The lattice parameter a, formation energy and density given here for 11 crystals with the zinc-blende structure that contain silicon were obtained by calculation, using PET-OMat-S as implemented in UPET 0.3.1. Unlike the other columns, the mean atomic mass was not calculated but taken from the formula of each crystal.

| crystal | a (Å) | mean atomic mass (u) | formation energy (eV/atom) | density (g/cm³) |
|---|---|---|---|---|
| SiC | 4.38 | 20 | -0.27 | 3.2 |
| CoSi | 5.08 | 44 | 0.37 | 4.4 |
| NiSi | 5.14 | 43 | 0.24 | 4.2 |
| FeSi | 5.16 | 42 | 0.71 | 4.1 |
| RuSi | 5.32 | 65 | 0.30 | 5.7 |
| PtSi | 5.42 | 112 | -0.42 | 9.3 |
| VSi | 5.54 | 40 | 0.99 | 3.1 |
| SiGe | 5.60 | 50 | 0.03 | 3.8 |
| TaSi | 5.77 | 105 | 1.04 | 7.2 |
| HfSi | 6.06 | 103 | 0.50 | 6.2 |
| SiSn | 6.07 | 73 | 0.15 | 4.4 |

In most cases, a crystal whose density is higher also has a mean atomic mass that is higher, although there are exceptions. Compare NiSi with SiGe. Although NiSi has the higher density (4.2 g/cm³, against 3.8 g/cm³ for SiGe), its mean atomic mass of 43 u is lower than the 50 u of SiGe. Although the atoms of SiGe are heavier, SiGe has the lower density. This is because each atom occupies more space: 22.0 Å³, compared with 17.0 Å³ in NiSi. The highest density in the table belongs to PtSi, at 9.3 g/cm³. The lowest belongs to VSi, at 3.1 g/cm³.